Results for crystals that contain sulfur: effective hole mass, density, band gap and effective electron mass

For 8 crystals that contain sulfur, the table gives the effective hole mass, density, band gap and effective electron mass as calculated with PBE+D3 in CP2K 2026.2.

\begin{tabular}{lrrrr}
\hline
crystal & hole mass (mₑ) & density (g/cm³) & band gap (eV) & electron mass (mₑ) \\
\hline
SrLiB3S6 (Cc) & 1.8 & 2.343 & 2.9 & 1.98 \\
NaLuSeS (I4\_1md) & 0.5 & 5.753 & 2.0 & 0.36 \\
ZnIn2S4 (I-4) & 0.4 & 4.222 & 1.5 & 0.18 \\
Zn3SeS2 (P3m1) & 0.3 & 4.539 & 1.5 & 0.14 \\
CdS (P6\_3mc) & 0.3 & 4.736 & 1.1 & 0.12 \\
LiCuS (P6\_3/mmc) & 0.3 & 3.950 & 0.9 & 0.17 \\
Zn2Cd2SeS3 (Pm) & 0.3 & 4.749 & 0.9 & 0.12 \\
Zn5SnS6 (P3m1) & 0.6 & 4.144 & 0.4 & 0.89 \\
\hline
\end{tabular}

As a tendency, the effective hole mass is larger in those crystals whose effective electron mass is larger.